## Table of density and volume per atom: crystals that contain fluorine

This table holds calculated density and volume per atom for 8 crystals that contain fluorine. The method is PBE, and the program is the unnamed code. Mean atomic masses are fixed by the formulas and need no calculation.

<table>
<tr><th>crystal</th><th>structure</th><th>mean atomic mass (u)</th><th>density (g/cm³)</th><th>volume per atom (Å³)</th></tr>
<tr><td>PbF2</td><td>P-3m1</td><td>81.73</td><td>5.9</td><td>23.2</td></tr>
<tr><td>MnFe2F2</td><td>I4/mmm</td><td>40.92</td><td>5.1</td><td>13.2</td></tr>
<tr><td>Sc2F3</td><td>R-3m</td><td>29.38</td><td>3.2</td><td>15.2</td></tr>
<tr><td>CaF2</td><td>Pmc2_1</td><td>26.02</td><td>2.9</td><td>14.7</td></tr>
<tr><td>Si3F</td><td>P6_3/mcm</td><td>25.81</td><td>3.1</td><td>14.0</td></tr>
<tr><td>NaF</td><td>CsCl type</td><td>20.99</td><td>3.0</td><td>11.8</td></tr>
<tr><td>LiF</td><td>CsCl type</td><td>12.97</td><td>2.6</td><td>8.4</td></tr>
<tr><td>LiF</td><td>Imm2</td><td>12.97</td><td>2.0</td><td>10.9</td></tr>
</table>

Crystals with a larger volume per atom mostly have a higher mean atomic mass as well. Against this tendency, the volume per atom of CaF2 exceeds that of MnFe2F2 (14.7 Å³ against 13.2 Å³), while its mean atomic mass is lower: 26.02 u against 40.92 u. The largest volume per atom belongs to PbF2 (23.2 Å³), the smallest to LiF (CsCl type) (8.4 Å³).